**Outward shift of the neighbours, maximum shift of a host atom and maximum gap near the Fermi level in a set of point defects in crystals that contain germanium**

The table below lists the outward shift of the neighbours, maximum shift of a host atom and maximum gap near the Fermi level of 8 point defects in crystals that contain germanium, as calculated with PBE in Quantum ESPRESSO.

| crystal | crystal structure | defect | mean outward shift of neighbours (Å) | max. shift of a host atom (Å) | max. gap near the Fermi level (eV) |
|---|---|---|---|---|---|
| Si5Ge7N16 | P1 | Ge vacancy (site 6 of 7), cell of 27 atoms | 0.35 | 0.8 | 2.481 |
| ZnGeO3 | R-3 | Zn-on-Ge antisite, cell of 40 atoms | 0.11 | 0.2 | 1.900 |
| Si5GeN8 | I-4 | Ge-on-Si antisite (site 1 of 2), cell of 28 atoms | 0.09 | 0.1 | 3.544 |
| Si3Ge3N8 | Pm | Ge vacancy (site 3 of 3), cell of 27 atoms | 0.07 | 0.2 | 2.255 |
| ZrSi4GeN8 | I-4 | N vacancy (next to 2 Si), cell of 27 atoms | -0.04 | 0.3 | 0.635 |
| Ga4GeO8 | C2/m | Ge-on-Ga antisite (4-fold site), cell of 26 atoms | -0.05 | 0.1 | 1.819 |
| GeSn3O8 | Immm | Ge-on-Sn antisite (site 2 of 2), cell of 24 atoms | -0.10 | 0.1 | 0.209 |
| GeO2 | P3_121 | Ge vacancy, cell of 26 atoms | -0.23 | 0.6 | 1.512 |

The maximum gap near the Fermi level ranges from 0.209 eV for the Ge-on-Sn antisite in GeSn3O8 to 3.544 eV for the Ge-on-Si antisite in Si5GeN8. In general, a larger outward shift of the neighbours goes together with a larger maximum gap near the Fermi level. An exception is the Ge vacancy in Si5Ge7N16. Its outward shift of the neighbours of 0.35 Å exceeds the 0.09 Å of the Ge-on-Si antisite in Si5GeN8, but its maximum gap near the Fermi level, 2.481 eV, is smaller than that of the Ge-on-Si antisite in Si5GeN8, 3.544 eV.